## Density and volume per atom for a set of crystals of space group Cmmm

For 8 crystals of space group Cmmm, we collect here the density and volume per atom as obtained from PET-OMAD-S calculations carried out in UPET. Unlike the other columns, the mean atomic mass is fixed by the formula and needs no calculation.

<table>
<tr><th>crystal</th><th>density (g/cm³)</th><th>mean atomic mass (u)</th><th>volume per atom (Å³)</th></tr>
<tr><td>TaW3Si8</td><td>9.728</td><td>79.8</td><td>13.615</td></tr>
<tr><td>ZrNb3</td><td>8.315</td><td>92.5</td><td>18.470</td></tr>
<tr><td>VWO4</td><td>8.053</td><td>49.8</td><td>10.268</td></tr>
<tr><td>SrLaCuO4</td><td>6.426</td><td>50.6</td><td>13.070</td></tr>
<tr><td>RuSO</td><td>6.196</td><td>49.7</td><td>13.323</td></tr>
<tr><td>HfTi3O8</td><td>5.756</td><td>37.5</td><td>10.820</td></tr>
<tr><td>Ta2S5</td><td>5.193</td><td>74.6</td><td>23.853</td></tr>
<tr><td>V2O5</td><td>3.829</td><td>26.0</td><td>11.269</td></tr>
</table>

At one end of the range stands TaW3Si8, with a density of 9.728 g/cm³, and at the other V2O5, with 3.829 g/cm³. Crystals with a higher mean atomic mass tend to have a higher density as well.

Not every pair follows this pattern. Although Ta2S5 has a higher mean atomic mass than VWO4, 74.6 u versus 49.8 u, its density of 5.193 g/cm³ is lower than that of VWO4, which is 8.053 g/cm³. Density is the mean atomic mass divided by the volume per atom, so heavier atoms can be offset by a larger volume. This is what happens for Ta2S5, whose volume per atom is 23.853 Å³, compared with 10.268 Å³ for VWO4, making Ta2S5 the less dense crystal. Averaged over the 5 crystals that contain oxygen, the density is 6.052 g/cm³, while the remaining crystals average 7.745 g/cm³.